This table gives calculated elastic constant C33, elastic constant C44 and density for 12 crystals of space group P4mm. The calculations used PET-OMAD-S and were run in UPET.

| crystal | C33 (GPa) | C44 (GPa) | density (g/cm³) |
|---|---|---|---|
| CsSc2AsC | 40.2 | 3.04 | 3.6 |
| CsKIBr | 18.4 | 3.82 | 3.4 |
| Li2PbAsP | 70.6 | 6.17 | 5.2 |
| K2Ca2SbAs | 32.6 | 6.70 | 2.8 |
| Sr2H2BrCl | 40.6 | 24.96 | 4.1 |
| BaHfAg2Sb4 | 73.2 | 30.08 | 8.4 |
| InAg9AuSn | 130.9 | 37.56 | 11.1 |
| CrReO6 | 78.1 | 49.84 | 5.5 |
| HfTaV2Ge2 | 329.6 | 83.58 | 10.9 |
| TiCuRuW | 268.7 | 116.34 | 11.7 |
| Al3CoNiRu | 310.8 | 118.79 | 6.9 |
| WMoSi2Ge2 | 430.9 | 146.81 | 9.5 |

A higher elastic constant C33 tends to go with a higher density, although the relation is not strict. Compared with TiCuRuW, WMoSi2Ge2 has a higher elastic constant C33 (430.9 GPa versus 268.7 GPa) but a lower density (9.5 g/cm³ versus 11.7 g/cm³), contrary to the general pattern. Al3CoNiRu likewise departs from the trend. Its elastic constant C33 (310.8 GPa) is higher than that of InAg9AuSn (130.9 GPa), while its density, at 6.9 g/cm³, is lower than the 11.1 g/cm³ of InAg9AuSn. Values of the density extend from 11.7 g/cm³ in the case of TiCuRuW to 2.8 g/cm³ in the case of K2Ca2SbAs.